Summary of elastic constant C44, elastic constant C11, minimum direct gap and Young's modulus across crystals that contain gold

Calculated elastic constant C44, elastic constant C11, minimum direct gap and Young's modulus for 8 crystals that contain gold are tabulated here. Method: PBE, program: unnamed code.

```
crystal,structure,C44 (GPa),C11 (GPa),minimum direct gap (eV),Young's modulus (GPa)
LaTi2AuO6,P4/mmm,40.35,307.12,1.71,167.61
GaAuGeSe4,I-4,23.44,47.51,0.56,46.73
LiAuO,I4/mmm,16.96,112.32,1.52,62.82
ScGaAu2S4,P-3m1,9.49,76.90,0.83,56.33
VAu3Se3S,R3m,16.61,49.94,0.71,38.41
CsAu3PCl,P3m1,2.84,28.98,0.75,8.98
NbAu3Se4,P-43m,13.28,61.63,0.96,42.18
TaAu3Se3S,R3m,19.18,51.14,0.91,41.66
```

- Crystals with a higher elastic constant C11 mostly have a larger minimum direct gap.
- Not every pair follows this. For GaAuGeSe4 the elastic constant C11 is 47.51 GPa, for CsAu3PCl it is 28.98 GPa, yet the minimum direct gap of GaAuGeSe4, at 0.56 eV, is smaller than the 0.75 eV of CsAu3PCl.
- The minimum direct gap is largest for LaTi2AuO6 and smallest for GaAuGeSe4, at 1.71 eV and 0.56 eV.
- The 4 crystals that contain selenium have a mean minimum direct gap of 0.79 eV. The others average 1.20 eV.